### Computed band gaps for crystals of three elements

This report covers 14 crystals of three elements. Their band gaps were obtained from PBEsol+D3(BJ) calculations carried out in SIESTA and are given in the following table. The structures used here were relaxed beforehand with PBEsol. The mean atomic mass listed in the table is not a result of the calculations but follows directly from the chemical formula.

```
crystal   structure  mean atomic mass (u)  band gap (eV)
ZnGeN2          R3m                    42            0.0
Al2SbP          R3m                    52            0.4
AlGa2Sb3       Imm2                    89            0.5
NaBiS2     I4_1/amd                    74            0.7
Ga3As2P        Pmm2                    65            0.9
Ga2InP3        P3m1                    58            1.1
Ga2AsP          R3m                    61            1.1
InAlN2           Cm                    42            1.2
In2Ge2O7       C2/m                    44            1.9
AlInO3     P6_3/mmc                    38            2.3
Si3SnO8        C2/m                    28            3.1
AlGaO3         C2/m                    29            3.2
Si2N2O       Cmc2_1                    20            5.1
SrMgF4       P4/mmm                    31            5.7
```

Where the band gap is larger, the mean atomic mass is usually lower. The comparison of Ga2AsP with ZnGeN2 runs against this tendency. Although the band gap of Ga2AsP is larger, at 1.1 eV compared with 0.0 eV, its mean atomic mass of 61 u is higher than the 42 u of ZnGeN2.